Lattice parameter a and band gap of crystals of space group I-4 that contain lead

We ran PBE in GPAW 26.7.0 on 10 crystals of space group I-4 that contain lead. What came out is the lattice parameter a and band gap you see in the table. The mean atomic mass is here for reference. It's fixed by the formula, not computed.

```
crystal     a (Å)  band gap (eV)  mean atomic mass (u)
SrZrHfPbO6  5.816            3.4                    66
SrZrSnPbO6  5.794            3.3                    60
CaZrTiPbO6  5.622            2.5                    48
SrZrTiPbO6  5.702            2.5                    53
Zr2SiPbO8   5.033            2.0                    45
Cu2SiPbSe4  5.818            0.7                    85
BaSrSnPbO6  5.900            0.5                    65
Si2Ge4SnPb  5.961            0.0                    84
Ca2MgGe2Pb  7.035            0.0                    76
Cu2SnPbSe4  6.018            0.0                    96
```

- Put the mean atomic mass next to the lattice parameter a. Mostly, when one goes up, so does the other.
- The trend isn't perfect. Compare Cu2SiPbSe4 with Ca2MgGe2Pb. Mean atomic mass: 85 u and 76 u. Lattice parameter a: 5.818 Å and 7.035 Å. So Cu2SiPbSe4 has the higher mean atomic mass, but its lattice parameter a is smaller.
- The lattice parameter a runs from 5.033 Å for Zr2SiPbO8 up to 7.035 Å for Ca2MgGe2Pb.
- Mean lattice parameter a: 5.644 Å for the 6 crystals that contain oxygen, 6.208 Å for the others.